Below are the effective hole mass and shear modulus for 7 crystals of four elements. I computed every value with PBEsol in the unnamed plane-wave code.

| crystal | structure | hole mass (mₑ) | shear modulus (GPa) |
|---|---|---|---|
| Zn2Si2SbAs3 | C2 | 0.122 | 40 |
| Al6SbAsP4 | C222 | 0.311 | 41 |
| Si2GeSn3N8 | Cm | 0.691 | 121 |
| Sc2AlGaN4 | I-4 | 2.657 | 56 |
| Zn2GaPN4 | I-4 | 1.009 | 105 |
| Ga6SbAsP4 | C222 | 0.157 | 46 |
| Cd2SiSnP4 | I-4 | 0.293 | 34 |

Where the shear modulus is higher, the effective hole mass is usually larger too. The rule is not strict. Si2GeSn3N8 and Sc2AlGaN4 do not fit the trend: shear modulus 121 GPa against 56 GPa, yet effective hole mass 0.691 mₑ against 2.657 mₑ, so the effective hole mass of Si2GeSn3N8 is smaller.